**Computed longitudinal speed of sound and maximum zone-centre phonon frequency without LO shift for a set of crystals that contain palladium**

Listed below are the longitudinal speed of sound and maximum zone-centre phonon frequency without LO shift of 7 crystals that contain palladium, each of them calculated at the MACE-MPA-0 level with MACE 0.3.16.

```
crystal                longitudinal speed of sound (km/s)  max. phonon at Γ, no LO shift (cm⁻¹)
Fe3Pd (C2/m)                                         4.55                                 208.4
CoPd5 (C2/m)                                         4.56                                 215.3
Co3Pd (C2/m)                                         5.63                                 236.1
MnFePd5Pt (Pmmm)                                     4.79                                 206.4
AgPd2Sn (P4/mmm)                                     3.82                                 171.5
Fe2CoNi4Pd (C2/m)                                    6.00                                 288.7
CePdSn (half-Heusler)                                3.90                                 131.9
```

Of all the crystals listed, Fe2CoNi4Pd shows the highest maximum zone-centre phonon frequency without LO shift (288.7 cm⁻¹), while the lowest maximum zone-centre phonon frequency without LO shift belongs to CePdSn (131.9 cm⁻¹). On the whole, crystals with a higher longitudinal speed of sound also tend to have a higher maximum zone-centre phonon frequency without LO shift, although the tendency is not without exceptions. MnFePd5Pt runs against this tendency: its longitudinal speed of sound of 4.79 km/s is higher than that of Fe3Pd (4.55 km/s), yet its maximum zone-centre phonon frequency without LO shift, 206.4 cm⁻¹, is lower than the 208.4 cm⁻¹ found for Fe3Pd. Averaging the maximum zone-centre phonon frequency without LO shift separately gives 246.7 cm⁻¹ for the 3 crystals that contain cobalt and 179.6 cm⁻¹ for the rest of the table.